The table lists the density, transverse speed of sound and Poisson's ratio of 12 crystals of three elements. All values were calculated with PBEsol in the unnamed code.

```
crystal,structure,density (g/cm³),transverse speed of sound (km/s),Poisson's ratio
Ta3W2N5,P-6m2,15.65,3.574,0.2753
TaNbN2,P-3m1,11.80,4.189,0.2469
Al2CoW,P4/mmm,9.36,2.958,0.3187
TiInN2,P4/nmm,7.16,4.280,0.2420
CdSn4Te5,I4,6.74,1.893,0.2848
GaCuTe2,I-42d,6.03,2.110,0.2943
TiVC2,P4/mmm,5.50,6.287,0.2053
SrNiF6,R-3m,4.47,2.322,0.3213
Nb2Mn2O7,C2/m,4.46,1.890,0.4278
Al2SbAs,Pmn2_1,4.03,2.887,0.2694
TiSiS4,I4_1/amd,3.00,3.913,0.2874
Mg3ZnSi2,Pn-3m,2.70,3.753,0.2371
```

The density ranges from 2.70 g/cm³ for Mg3ZnSi2 to 15.65 g/cm³ for Ta3W2N5. Knowing the transverse speed of sound of a crystal in this table says little about its density. The 3 crystals that contain nitrogen have a mean density of 11.54 g/cm³. The others have a mean of 5.14 g/cm³.